# Calculated density and volume per atom of elemental crystals

The table below gives the density and volume per atom of 7 elemental crystals, which I calculated with AM05 in VASP 6.6.1.

| crystal | structure | density (g/cm³) | volume per atom (Å³) |
|---|---|---|---|
| Bi | bcc | 11.59 | 29.9 |
| Mg | hcp | 1.78 | 22.6 |
| Cd | bcc | 8.71 | 21.4 |
| Mo | bcc | 10.43 | 15.3 |
| Tc | hcp | 11.60 | 13.9 |
| Si | hcp | 3.41 | 13.7 |
| C | P6_3/mmc | 3.56 | 5.6 |

For these crystals, volume per atom and density appear unrelated. The density follows from two numbers: the mean atomic mass and the volume per atom. Dividing the first (in u) by the second (in Å³) and multiplying by 1.6605 gives g/cm³. Tc and Si have nearly the same volume per atom (13.9 Å³ and 13.7 Å³) but clearly different density (11.60 g/cm³ and 3.41 g/cm³). I find the largest value of volume per atom for Bi, 29.9 Å³, and the smallest for C, 5.6 Å³.